The table below lists the calculated change in volume per atom and distance to the site's neighbours of 10 point defects in crystals that contain oxygen. All values were obtained with PET-OMat-S+D3(BJ) in UPET.

| crystal | crystal structure | defect | change in volume (%) | mean distance to neighbours (Å) |
|---|---|---|---|---|
| SiO2 | P4_2/mnm | Sb-doped, cell of 24 atoms | 6.131 | 1.97 |
| Al2O3 | R-3c | P-doped, cell of 40 atoms | 1.963 | 2.08 |
| Sr3Ti2O7 | I4/mmm | Sb-doped, cell of 48 atoms | 1.058 | 1.98 |
| KLiNb2O6 | C2 | Zr-doped, cell of 30 atoms | 0.356 | 2.09 |
| MgZn3O4 | Amm2 | N-doped, cell of 32 atoms | −0.141 | 1.96 |
| ScIn3O6 | R3 | Mg-doped, cell of 40 atoms | −0.250 | 2.14 |
| ZnSnO3 | R-3 | 25% Cu | −0.458 | 2.05 |
| ZrO2 | P2_1/c | 25% Ta | −1.353 | 2.11 |
| NbInO4 | P2/c | Ga-doped, cell of 24 atoms | −3.027 | 2.06 |
| Hf2TiO6 | C222 | 25% Ag | −11.301 | 1.96 |

Within this set, distance to the site's neighbours and change in volume per atom vary without an evident link.